Results for crystals that contain sulfur: volume per atom, density and maximum zone-centre phonon frequency without LO shift

This table gives the volume per atom, density and maximum zone-centre phonon frequency without LO shift for 11 crystals that contain sulfur. The values come from calculations with Stillinger-Weber, done in LAMMPS.

| crystal | structure | volume per atom (Å³) | density (g/cm³) | max. phonon at Γ, no LO shift (cm⁻¹) |
|---|---|---|---|---|
| Zn4Se3S | R3m | 22.073 | 5.0 | 439.8 |
| Zn2Cd3SeS4 | R3m | 23.218 | 4.8 | 442.9 |
| ZnCd3S4 | P3m1 | 23.429 | 4.7 | 441.7 |
| Cd5HgSeS5 | Cm | 25.350 | 5.5 | 375.4 |
| Cd7HgSe2S6 | Cm | 25.564 | 5.4 | 372.9 |
| Cd2HgSeS2 | Cm | 25.859 | 6.1 | 364.9 |
| Cd5HgSe3S3 | Cm | 26.289 | 5.8 | 361.9 |
| ZnHgTeS | Pmm2 | 26.436 | 6.7 | 418.9 |
| Hg3TeS2 | I-4m2 | 27.658 | 7.9 | 340.6 |
| Hg3TeSeS | P3m1 | 28.720 | 8.1 | 331.2 |
| Hg4Te2SeS | R3m | 29.916 | 8.1 | 323.6 |

Crystals with a higher maximum zone-centre phonon frequency without LO shift mostly have a smaller volume per atom. There are exceptions. The tendency fails for ZnHgTeS and Cd7HgSe2S6. Of the two, ZnHgTeS has the higher maximum zone-centre phonon frequency without LO shift, with 418.9 cm⁻¹ against 372.9 cm⁻¹. But the volume per atom of ZnHgTeS is larger: 26.436 Å³ against 25.564 Å³. If only the 4 crystals that contain zinc are counted, the mean maximum zone-centre phonon frequency without LO shift is 435.8 cm⁻¹. The other crystals give a mean of 352.9 cm⁻¹. The maximum zone-centre phonon frequency without LO shift is highest for Zn2Cd3SeS4, with 442.9 cm⁻¹. It is lowest for Hg4Te2SeS, with 323.6 cm⁻¹. These calculations do not show whether all of these crystals can be made. Some exist only on paper.